Change in volume per atom and distance to the site's neighbours for a set of point defects in crystals that contain tantalum

We ran PBEsol calculations in VASP for 11 point defects in crystals that contain tantalum and report their change in volume per atom and distance to the site's neighbours in the following table.

```
crystal       crystal structure                      defect  change in volume (%)  mean distance to neighbours (Å)
Ta2Cu3Ag                   P3m1                       25% W                 -1.46                           2.7746
TaCrAlC                   P-3m1                      25% Ti                 -0.80                           2.0638
ZrTa4C5                    R-3m  Hf-doped, cell of 40 atoms                 -0.20                           2.2856
TaCuS3                     Pnma  Nb-doped, cell of 40 atoms                 -0.11                           2.5451
BaTaO3         cubic perovskite                      25% Nb                  0.04                           2.0561
TiTaNbC3                  P-3m1                    16.7% Sc                  0.27                           2.2365
Na2TaNbO6                    R3  Zr-doped, cell of 40 atoms                  1.08                           2.0898
ScTaO4                       Pc  Hf-doped, cell of 24 atoms                  1.61                           2.1260
TaNbO5                     P2/m                      10% As                  2.23                           2.6098
TaWMo2Si8                  Pmmm                    6.25% In                  2.76                           2.7187
Ba2LaTaCu2O8             P4/mmm  In-doped, cell of 28 atoms                  2.99                           2.0813
```

The change in volume per atom does not follow the distance to the site's neighbours in any clear way in this set. Of all entries, Ta2Cu3Ag with 25% W has the largest distance to the site's neighbours (2.7746 Å), while BaTaO3 with 25% Nb has the smallest (2.0561 Å).